**Films that contain strontium: band gap and surface energy from calculations**

For 13 films that contain strontium we calculated the band gap and surface energy with PBEsol in the unnamed code, and the table collects the results.

| crystal | crystal structure | film | band gap (eV) | surface energy (J/m²) |
|---|---|---|---|---|
| Sr2As(100) | I4/mmm | 4.8 Å | 0.0 | 0.342 |
| SrCaO4(100) | I422 | 12.1 Å | 2.4 | 1.007 |
| Sr3P2(10-10) | P-3m1 | 17.6 Å | 0.0 | 1.085 |
| SrCaSbI(110) | P4/mmm | 9.9 Å | 0.4 | 0.282 |
| Sr2Ca2BiSbO(100) | I4mm | 4.8 Å | 0.6 | 0.771 |
| SrZn2Sb2(11-20) | P-3m1 | 6.7 Å | 0.4 | 0.536 |
| Sr2MgB2S6(100) | C2/m | 4.8 Å | 1.9 | 0.526 |
| SrSi2(001) | P4_332 | 8.1 Å | 0.0 | 0.968 |
| SrAlGe(11-20) | P-6m2 | 8.6 Å | 0.0 | 0.929 |
| SrCu2N2(110) | P2/m | 10.0 Å | 0.0 | 0.177 |
| SrF2(110) | fluorite | 4.1 Å | 6.0 | 0.509 |
| Sr2GaSbO6(100) | I4/m | 5.5 Å | 2.0 | 1.010 |
| SrCl2(110) | fluorite | 22.0 Å | 4.7 | 0.305 |

The band gap and the surface energy seem unrelated for these crystals, at least in any way the table makes clear.